### Point defects in crystals that contain nitrogen: distance to the site's neighbours, density of states near the Fermi level and change in volume per atom

Below are the distance to the site's neighbours, density of states near the Fermi level and change in volume per atom of 12 point defects in crystals that contain nitrogen. All values come from r2SCAN calculations run in the unnamed plane-wave code.

```
crystal     crystal structure                                                               defect  mean distance to neighbours (Å)  DOS within 0.4 eV of the Fermi level (states/eV per atom)  change in volume (%)
TaNb2N3                 P-6m2                                                              8.33% O                             2.25                                                      0.097                  0.13
GaIn3As2N2              P-4m2                                                             12.5% Sn                             2.57                                                      0.189                  1.91
Ta3Nb2N5                 Amm2                                                                20% S                             2.50                                                      0.218                  8.98
Ta2Nb3N5                P-6m2                                                                20% O                             2.29                                                      0.264                  0.72
HfN                 rock salt                                                              3.7% Cd                             2.34                                                      0.266                  0.53
TaWN2                    Pmm2                                                              16.7% C                             2.20                                                      0.302                  0.40
WN                   P6_3/mmc                                           Nb-doped, cell of 32 atoms                             2.26                                                      0.307                  0.40
MoN                  P6_3/mmc  W-doped, −0.8% biaxial strain in the (0001) plane, cell of 32 atoms                             2.11                                                      0.373                  0.09
Ti6CN5                   C2/m                                                                20% O                             2.19                                                      0.395                  0.54
NbMoN2                  P-6m2                                           Ti-doped, cell of 36 atoms                             2.16                                                      0.420                 -0.46
Ti2N                   rutile                                                             6.25% Hf                             2.16                                                      0.468                  1.67
HfTi4N5                  R-3m                                                                20% S                             2.57                                                      0.483                 10.36
```

Crystals with a larger distance to the site's neighbours mostly have a larger change in volume per atom as well. The tendency does not hold for Nb-doped WN and Ti2N with 6.25% Hf. Although the distance to the site's neighbours of Nb-doped WN, 2.26 Å, is larger than that of Ti2N with 6.25% Hf, 2.16 Å, its change in volume per atom of 0.40 % is smaller than the 1.67 % of Ti2N with 6.25% Hf. HfTi4N5 with 20% S has the largest change in volume per atom, 10.36 %, while Ti-doped NbMoN2 has the smallest, -0.46 %.